Bulk modulus, band gap, longitudinal speed of sound and transverse speed of sound of crystals that contain chlorine

The bulk modulus, band gap, longitudinal speed of sound and transverse speed of sound in the following table were computed in VASP 6.6.1 with r2SCAN, for 14 crystals that contain chlorine.

```
crystal,bulk modulus (GPa),band gap (eV),longitudinal speed of sound (km/s),transverse speed of sound (km/s)
AgCl (rock salt),50.9,1.42,3.32,1.20
Cs2SnCl6 (Fm-3m),11.9,3.21,2.44,1.37
Rb2PtCl6 (Fm-3m),15.9,2.11,2.69,1.53
Sn2SbCl (P-6m2),37.7,0.00,3.19,1.54
Rb2SnCl6 (Fm-3m),14.8,3.06,2.84,1.60
CsClO3 (R3m),19.0,5.85,2.97,1.66
Rb2TiCl6 (Fm-3m),15.5,2.48,3.04,1.70
K2ICl (P4/mmm),14.6,4.90,3.11,1.74
BaCl2 (fluorite),32.4,6.03,3.77,1.93
K2NiCl4 (P4/mmm),16.2,0.85,3.55,2.06
CsGaCl3 (cubic perovskite),34.9,0.00,3.88,2.08
Mg4AsBrCl4 (Amm2),35.0,3.02,4.42,2.11
Th2BrN2Cl (P4mm),65.8,2.91,3.81,2.20
YBi2ClO4 (P4/mmm),77.7,1.84,4.20,2.34
```

The lowest transverse speed of sound belongs to AgCl, at 1.20 km/s. The highest belongs to YBi2ClO4, at 2.34 km/s. Crystals with a higher longitudinal speed of sound mostly have a higher transverse speed of sound as well. This does not hold for AgCl and Rb2SnCl6. Although AgCl has a higher longitudinal speed of sound, 3.32 km/s against 2.84 km/s, its transverse speed of sound of 1.20 km/s is lower than the 1.60 km/s of Rb2SnCl6. Sn2SbCl and CsClO3 go against the tendency as well: Sn2SbCl has the higher longitudinal speed of sound (3.19 km/s against 2.97 km/s), yet its transverse speed of sound of 1.54 km/s is lower than the 1.66 km/s of CsClO3. For the 3 crystals that contain tin, the average transverse speed of sound is 1.50 km/s. For all the others it is 1.87 km/s.